### Computed maximum atomic spin moment and maximum gap near the Fermi level for point defects in crystals that contain oxygen

The following table contains the maximum atomic spin moment and maximum gap near the Fermi level of 11 point defects in crystals that contain oxygen. These values were obtained by calculation with mTASK, run in VASP 6.6.1. These calculations were based on structures that had earlier been relaxed with r2SCAN.

| crystal | crystal structure | defect | max. spin moment of an atom (μB) | max. gap near the Fermi level (eV) |
|---|---|---|---|---|
| Ba4Zr3O10 | I4/mmm | Cs-doped, cell of 34 atoms | 0.4 | 4.23 |
| NbInO4 | P2/c | Si-doped, cell of 24 atoms | 0.7 | 3.62 |
| MgO2 | Pa-3 | 12.5% B | 0.3 | 2.72 |
| BaMoO4 | I4_1/a | Na-doped, cell of 24 atoms | 0.1 | 4.99 |
| ZnO | zinc blende | Pd-doped, cell of 32 atoms | 1.2 | 1.18 |
| MgO | rock salt | Au-doped, cell of 32 atoms | 0.5 | 2.64 |
| LiTaO3 | R3c | Al-doped, cell of 40 atoms | 0.6 | 3.23 |
| RhBO3 | R-3c | Ru-doped, cell of 40 atoms | 0.9 | 1.00 |
| YVO4 | I4_1/a | Hf-doped, cell of 24 atoms | 0.2 | 3.35 |
| Sr3AlO4F | I4/mcm | Cd-doped, cell of 36 atoms | 0.2 | 5.17 |
| BaTiO3 | P4mm | W-doped, cell of 40 atoms | 0.5 | 2.43 |

The maximum atomic spin moment ranged from 0.1 μB for Na-doped BaMoO4 to 1.2 μB for Pd-doped ZnO. The table showed a tendency for the maximum atomic spin moment to be smaller in crystals where the maximum gap near the Fermi level was larger. Compared with MgO2 with 12.5% B, Si-doped NbInO4 had a larger maximum gap near the Fermi level, 3.62 eV against 2.72 eV, and yet a larger maximum atomic spin moment, 0.7 μB against 0.3 μB, contrary to the tendency. A further exception was Cs-doped Ba4Zr3O10: its maximum gap near the Fermi level of 4.23 eV was larger than that of Hf-doped YVO4 (3.35 eV), yet its maximum atomic spin moment (0.4 μB) was larger than the 0.2 μB found for Hf-doped YVO4.